Below are 13 crystals of four elements. For each one the table gives the shear modulus and elastic constant C33, as calculated with SevenNet-0 in SevenNet.

```
crystal,shear modulus (GPa),C33 (GPa)
Mg2GaAgS4 (I-42m),18.3,68.07
Al3GaSb2As2 (P3m1),21.0,102.39
InNi2AgBi (P3m1),19.4,119.88
AlGa3In2P6 (P3m1),28.7,122.00
LiGa2AgO4 (P3m1),23.1,145.00
CaMnIrP2 (I-4m2),48.8,175.64
YNbInC (P6_3mc),36.3,189.55
La2ScGaO6 (P-6m2),46.9,197.80
BaSrRu2O6 (P4/mmm),51.9,199.55
HfTa2NbMo4 (P4/mmm),29.5,262.45
Zr2Cr2SiC3 (P3m1),83.9,294.61
HfNbSi2O8 (I-4),86.8,301.73
LaTaSi2O8 (I-4m2),60.5,388.49
```

Crystals with a higher elastic constant C33 tend to have a higher shear modulus as well, though there are exceptions. Exceptions exist. For HfTa2NbMo4, the elastic constant C33 is 262.45 GPa and the shear modulus 29.5 GPa, for CaMnIrP2 they are 175.64 GPa and 48.8 GPa, so the elastic constant C33 of HfTa2NbMo4 is higher while its shear modulus is lower. A mean shear modulus of 77.1 GPa applies to the 3 crystals that contain silicon, against 32.4 GPa for all other entries.